We calculated the mean nearest-neighbour distance and density of 10 crystals of space group P-43m that contain nitrogen with MACE-MPA-0, using MACE. The table shows the results. The mean atomic mass is taken from the formula, so it is not an output of the calculations.

```
crystal  mean nearest-neighbour distance (Å)  mean atomic mass (u)  density (g/cm³)
Cs4NCl                                2.8034                    97              2.7
ScAl3N4                               1.9461                    23              3.3
Al4AsN3                               2.0025                    28              3.6
B4AsN3                                1.7005                    20              4.2
Al4Sb3N                               2.2443                    61              4.3
In4P3N                                2.3709                    71              5.0
Ga4PN3                                2.0560                    44              5.3
Ga4AsN3                               2.0740                    49              5.8
Ga4N                                  1.9744                    59              6.0
In4AsN3                               2.2674                    72              6.4
```

The largest mean nearest-neighbour distance belongs to Cs4NCl, at 2.8034 Å, while B4AsN3 has the smallest, at 1.7005 Å. The mean nearest-neighbour distance and the mean atomic mass tend to rise together: a larger mean nearest-neighbour distance usually goes with a higher mean atomic mass. An exception is Ga4PN3, whose mean nearest-neighbour distance of 2.0560 Å is larger than that of Ga4N (1.9744 Å), while its mean atomic mass, 44 u, is lower than that of Ga4N, 59 u. The mean nearest-neighbour distance is almost equal for ScAl3N4 and Ga4N, at 1.9461 Å and 1.9744 Å, while the mean atomic mass differs clearly, at 23 u and 59 u.